Table of Poisson's ratio and density of states at the Fermi level for crystals that contain niobium

We calculated the Poisson's ratio and density of states at the Fermi level of 7 crystals that contain niobium with PBE. The calculations were run in the unnamed plane-wave code, and the results are collected in the table below.

| crystal | structure | Poisson's ratio | DOS at the Fermi level (states/eV per atom) |
|---|---|---|---|
| NbO2 | P4_2/mnm | 0.315 | 0.526 |
| SrCaNb2O6 | P4/mmm | 0.316 | 0.266 |
| NbN | rock salt | 0.324 | 0.490 |
| Nb2S5 | I4/mmm | 0.358 | 0.450 |
| TiNbMo2 | Heusler | 0.400 | 1.199 |
| NbNiMo2 | Heusler | 0.406 | 1.716 |
| TiNb | CsCl type | 0.470 | 2.086 |

The Poisson's ratio and the density of states at the Fermi level tend to go together here. Where the Poisson's ratio is higher, the density of states at the Fermi level is mostly higher as well. Compare Nb2S5 with NbO2: the Poisson's ratio of Nb2S5 is higher (0.358 against 0.315), while its density of states at the Fermi level is lower (0.450 states/eV per atom against 0.526 states/eV per atom). This runs against the tendency. Among these crystals the Poisson's ratio is highest for TiNb and lowest for NbO2, with values of 0.470 and 0.315.